This table holds calculated mean nearest-neighbour distance, density and band gap for 20 crystals that contain oxygen. I ran the calculations in the unnamed code at the r2SCAN+D4 level. The column with the mean atomic mass is taken from the formula, not from the calculations.

| crystal | structure | mean nearest-neighbour distance (Å) | density (g/cm³) | mean atomic mass (u) | band gap (eV) |
|---|---|---|---|---|---|
| H5C9SClO | P-1 | 1.266 | 1.7 | 12 | 1.4 |
| BiSbP2O8 | Pm | 1.628 | 5.4 | 43 | 4.4 |
| CaMgO4 | P2_1/c | 1.715 | 3.2 | 21 | 4.2 |
| Ag2SO4 | Fddd | 1.736 | 5.5 | 45 | 1.7 |
| GaInCu2O4 | P-6m2 | 1.898 | 6.4 | 47 | 0.8 |
| Mg5ZnO6 | R3 | 1.963 | 3.3 | 24 | 3.6 |
| KAg2AsO4 | I-42m | 2.001 | 5.4 | 49 | 0.6 |
| AlCuO2 | R-3m | 2.009 | 5.6 | 31 | 0.9 |
| ZnCdO2 | P3m1 | 2.010 | 6.3 | 52 | 0.4 |
| LaGaO3 | Imma | 2.054 | 7.3 | 51 | 4.2 |
| MgZnIn4O8 | F-43m | 2.064 | 6.4 | 48 | 2.3 |
| CsTe2O6 | Fd-3m | 2.108 | 5.7 | 54 | 0.0 |
| Na2InAgO2 | I4mm | 2.120 | 5.0 | 50 | 0.0 |
| LiAgBi2O6 | R3 | 2.123 | 7.8 | 63 | 0.0 |
| In2O3 | R-3c | 2.125 | 7.3 | 56 | 1.8 |
| Na2TlAgO2 | I4mm | 2.152 | 6.3 | 65 | 0.8 |
| In4CN2O | I-42m | 2.164 | 6.7 | 64 | 0.0 |
| Sb2O3 | P-3m1 | 2.232 | 6.9 | 58 | 0.6 |
| MgHg3S2O2 | P3m1 | 2.282 | 7.5 | 90 | 0.0 |
| Sr3CaO4 | Pm-3m | 2.535 | 4.7 | 46 | 3.8 |

The mean nearest-neighbour distance of Sr3CaO4, 2.535 Å, is the largest in the table, and that of H5C9SClO, 1.266 Å, is the smallest. Where the mean nearest-neighbour distance is larger, the mean atomic mass tends to be higher too. One deviation concerns Sr3CaO4 and CsTe2O6: with 2.535 Å against 2.108 Å, Sr3CaO4 has the larger mean nearest-neighbour distance, yet its mean atomic mass, 46 u, is lower than the 54 u of CsTe2O6.